Crystals of space group P4/mmm: densities of states near the Fermi level

What follows are the calculated densities of states near the Fermi level of 7 crystals of space group P4/mmm. The method was HSEsol+SOC, and the program was the unnamed code. Before these calculations, the structures had already been relaxed with r2SCAN. Unlike the other columns, the mean atomic mass is not a calculated value. It is read off the formula.

\begin{tabular}{lrr}
\hline
crystal & DOS within 0.2 eV of the Fermi level (states/eV per atom) & mean atomic mass (u) \\
\hline
SrLiO2 & 0.595 & 31.6 \\
SrCuO2 & 0.138 & 45.8 \\
SrAgO2 & 0.127 & 56.9 \\
In4NiAu & 0.294 & 119.2 \\
In4CuAu & 0.325 & 120.0 \\
In4AuPd & 0.291 & 127.1 \\
In4AgAu & 0.318 & 127.4 \\
\hline
\end{tabular}

Of all the crystals here, SrLiO2 has the highest density of states near the Fermi level, at 0.595 states/eV per atom. SrAgO2 has the lowest, at 0.127 states/eV per atom. There is no clear link between the density of states near the Fermi level and the mean atomic mass in these crystals.